For 9 crystals of space group P2_1/c, the following table gives the mean nearest-neighbour distance and band gap as calculated with LDA in SIESTA. Unlike the other columns, the mean atomic mass needs no calculation: it comes straight from the formula.

| crystal | mean atomic mass (u) | mean nearest-neighbour distance (Å) | band gap (eV) |
|---|---|---|---|
| ZrTiO4 | 33.8 | 1.9549 | 2.135 |
| HfO2 | 70.2 | 2.0520 | 3.914 |
| MnIrS4 | 62.6 | 2.2242 | 0.000 |
| TiO2 | 26.6 | 1.9067 | 2.107 |
| LiScTe4 | 93.7 | 2.8206 | 0.000 |
| ZrO2 | 41.1 | 2.0746 | 3.527 |
| ZnCdSe2O6 | 43.2 | 1.8623 | 3.232 |
| IrBi2 | 203.4 | 2.7070 | 0.000 |
| PdPtTe4 | 135.3 | 2.7117 | 0.000 |

The series TiO2 2.107 eV, ZrO2 3.527 eV, HfO2 3.914 eV changes only one element, each time to the next one down the group, and the band gap goes up every time. If you sort the crystals by band gap, the mean nearest-neighbour distance generally falls as you go, if not at every single step.

Not every crystal fits, though. ZrO2 has a larger band gap than TiO2 (3.527 eV against 2.107 eV), yet a larger mean nearest-neighbour distance (2.0746 Å against 1.9067 Å). Comparing HfO2 with ZnCdSe2O6 gives a further exception. Although HfO2 has the larger band gap of the two (3.914 eV versus 3.232 eV), its mean nearest-neighbour distance is larger: 2.0520 Å for HfO2 and 1.8623 Å for ZnCdSe2O6. Taking the 5 crystals that contain oxygen on their own, their band gap averages 2.983 eV. For the remaining crystals the mean is 0.000 eV.

In general, LDA underestimates band gaps compared with measurements.